Crystals that contain strontium: density, density of states near the Fermi level and formation energy

Listed here are 11 crystals that contain strontium together with their density, density of states near the Fermi level and formation energy, each obtained from a PBEsol calculation in VASP.

```json
[
  {"crystal": "Ba2SrSi6 (P-3m1)", "density (g/cm³)": 4.080, "DOS within 0.2 eV of the Fermi level (states/eV per atom)": 0.3, "formation energy (eV/atom)": -0.4060},
  {"crystal": "Na5Sr2Bi3 (I4/mmm)", "density (g/cm³)": 4.417, "DOS within 0.2 eV of the Fermi level (states/eV per atom)": 0.0, "formation energy (eV/atom)": -0.5105},
  {"crystal": "SrInH3 (cubic perovskite)", "density (g/cm³)": 4.642, "DOS within 0.2 eV of the Fermi level (states/eV per atom)": 0.3, "formation energy (eV/atom)": 0.0019},
  {"crystal": "SrMgCuAs2 (P3m1)", "density (g/cm³)": 4.851, "DOS within 0.2 eV of the Fermi level (states/eV per atom)": 0.5, "formation energy (eV/atom)": -0.6242},
  {"crystal": "SrTiNi2P2 (R3m)", "density (g/cm³)": 5.202, "DOS within 0.2 eV of the Fermi level (states/eV per atom)": 0.4, "formation energy (eV/atom)": -0.7846},
  {"crystal": "Sr2TiNbO6 (Fm-3m)", "density (g/cm³)": 5.518, "DOS within 0.2 eV of the Fermi level (states/eV per atom)": 0.2, "formation energy (eV/atom)": -3.1528},
  {"crystal": "SrZn2 (cubic Laves)", "density (g/cm³)": 5.598, "DOS within 0.2 eV of the Fermi level (states/eV per atom)": 0.7, "formation energy (eV/atom)": -0.1524},
  {"crystal": "Sr2NbSnO6 (I4/m)", "density (g/cm³)": 5.867, "DOS within 0.2 eV of the Fermi level (states/eV per atom)": 0.2, "formation energy (eV/atom)": -2.6040},
  {"crystal": "SrAuH3 (cubic perovskite)", "density (g/cm³)": 7.990, "DOS within 0.2 eV of the Fermi level (states/eV per atom)": 0.1, "formation energy (eV/atom)": -0.3701},
  {"crystal": "Sr2ReWO6 (Fm-3m)", "density (g/cm³)": 8.549, "DOS within 0.2 eV of the Fermi level (states/eV per atom)": 0.3, "formation energy (eV/atom)": -2.3184},
  {"crystal": "SrCaAu4As4 (C2/m)", "density (g/cm³)": 9.518, "DOS within 0.2 eV of the Fermi level (states/eV per atom)": 0.2, "formation energy (eV/atom)": -0.4924}
]
```

Among these crystals, SrCaAu4As4 has the highest density, at 9.518 g/cm³, and Ba2SrSi6 the lowest, at 4.080 g/cm³. For the crystals listed, the formation energy and the density appear to be unrelated in any clear way.